Crystals of four elements and their calculated maximum zone-centre phonon frequency without LO shift and formation energy

I used VASP with PBEsol to calculate the maximum zone-centre phonon frequency without LO shift and formation energy of 11 crystals of four elements, and the table lists the results.

```
crystal,structure,"max. phonon at Γ, no LO shift (cm⁻¹)",formation energy (eV/atom)
RbYTiO4,I4mm,871.2,-2.9186
SrNiAgAs2,I-4m2,220.7,-0.4916
GaInBiP,Pmm2,285.8,-0.0156
Al3NiPtIr,P4mm,404.2,-0.8526
Al2GaIn2P5,R3m,445.4,-0.3629
Li3TaTe2Se2,Cmm2,395.2,-0.7843
Na2ScInO4,P-3m1,611.2,-2.0678
CuBiPI,R3m,271.3,-0.1029
Sc2AlInN4,I-4m2,606.3,-1.2139
Li2MgGeO4,C2/m,609.9,-2.2319
NaAlCd2Te4,I-42m,306.7,-0.4824
```

Where one crystal has a higher formation energy than another, its maximum zone-centre phonon frequency without LO shift is in most cases lower. The tendency does not hold for GaInBiP and SrNiAgAs2. The formation energy is −0.0156 eV/atom for GaInBiP and −0.4916 eV/atom for SrNiAgAs2, so it is higher for GaInBiP, whereas the maximum zone-centre phonon frequency without LO shift of GaInBiP (285.8 cm⁻¹) is higher than that of SrNiAgAs2 (220.7 cm⁻¹). The 3 crystals that contain oxygen have a mean formation energy of −2.4061 eV/atom, and the others one of −0.5383 eV/atom. GaInBiP has the highest formation energy in the table, at −0.0156 eV/atom, while RbYTiO4 has the lowest, at −2.9186 eV/atom.